Crystals of space group Fm-3m: volume per atom and density

Using GAM in VASP, volume per atom and density were calculated for 6 crystals of space group Fm-3m, and the table gives the results. The column of mean atomic mass follows from the formula alone.

<table>
<tr><th>crystal</th><th>mean atomic mass (u)</th><th>volume per atom (Å³)</th><th>density (g/cm³)</th></tr>
<tr><td>KBaHf2O6</td><td>62.94</td><td>14.757</td><td>7.082</td></tr>
<tr><td>Sr2NbAlO6</td><td>39.11</td><td>12.207</td><td>5.320</td></tr>
<tr><td>KBaTa2O6</td><td>63.43</td><td>13.616</td><td>7.736</td></tr>
<tr><td>KBaV2O6</td><td>37.43</td><td>12.068</td><td>5.151</td></tr>
<tr><td>InPd6Sn</td><td>109.01</td><td>16.953</td><td>10.677</td></tr>
<tr><td>In2Co6CN</td><td>60.93</td><td>11.517</td><td>8.784</td></tr>
</table>

With 10.677 g/cm³, InPd6Sn has the highest density in the table, while KBaV2O6 has the lowest, 5.151 g/cm³. As a rule, a higher density goes with a higher mean atomic mass in this table. Against the trend, the mean atomic mass of In2Co6CN (60.93 u) is lower than that of KBaHf2O6 (62.94 u), even though the density of In2Co6CN is higher, 8.784 g/cm³ against 7.082 g/cm³. The volume per atom explains it. For KBaHf2O6 it is 14.757 Å³, for In2Co6CN only 11.517 Å³. With density given by mean atomic mass over volume per atom, the extra room in KBaHf2O6 makes it the less dense crystal even though its atoms are heavier. These calculations say nothing about whether each crystal can be made, and a few exist only on paper.